**The minimum direct gap and effective hole mass of crystals that contain indium**

In the table below are the minimum direct gap and effective hole mass of 8 crystals that contain indium. These values were not taken from elsewhere but calculated by us with optB88-vdW in VASP 6.6.1. The structures used here were relaxed beforehand with r2SCAN.

```
crystal    structure  minimum direct gap (eV)  hole mass (mₑ)
Ga3In2N5       I-4m2                      0.5           0.185
AlIn3N4           Pm                      0.4           0.185
Ga2InP3         P3m1                      0.8           0.186
AlIn2N3         Immm                      1.1           0.543
Na2GaInS4        I-4                      2.2           0.659
Li2GaInS4        I-4                      2.5           0.664
K2GaInS4         I-4                      2.2           0.775
ScAlIn2N4      I-4m2                      1.1           0.855
```

The largest minimum direct gap in the table belongs to Li2GaInS4 (2.5 eV), and the smallest to AlIn3N4 (0.4 eV). There is a general tendency for the effective hole mass to be larger where the minimum direct gap is larger, even if not every crystal follows it. The comparison between Na2GaInS4 and ScAlIn2N4 runs the other way. Although the minimum direct gap of Na2GaInS4 is larger, at 2.2 eV against 1.1 eV, its effective hole mass is smaller, at 0.659 mₑ against 0.855 mₑ. If we group together the 3 crystals that contain sulfur, their mean minimum direct gap comes to 2.3 eV, while the other crystals average 0.8 eV.